Calculated values of Debye temperature, elastic constant C11 and formation energy are reported here for 6 crystals of space group I4/mmm. All calculations used LDA as implemented in GPAW 26.7.0.

```
crystal     elastic Debye temperature (K)  C11 (GPa)  formation energy (eV/atom)
CuAgSn                                202      136.0                       0.016
TaW2                                  351      504.0                      -0.121
SnPb2TeSe2                            210       95.0                      -0.427
Sr2Hg                                 162       49.8                      -0.450
BaPd2P2                               336      174.7                      -0.816
SrCu2Se2                              247      139.9                      -0.855
```

Elastic constant C11 and Debye temperature tend to move together here. Crystals with a higher elastic constant C11 mostly show a higher Debye temperature. Compared with SnPb2TeSe2, CuAgSn has a higher elastic constant C11 (136.0 GPa against 95.0 GPa) but a lower Debye temperature (202 K against 210 K), contrary to the tendency. Of all entries, TaW2 shows the highest Debye temperature (351 K) and Sr2Hg the lowest (162 K).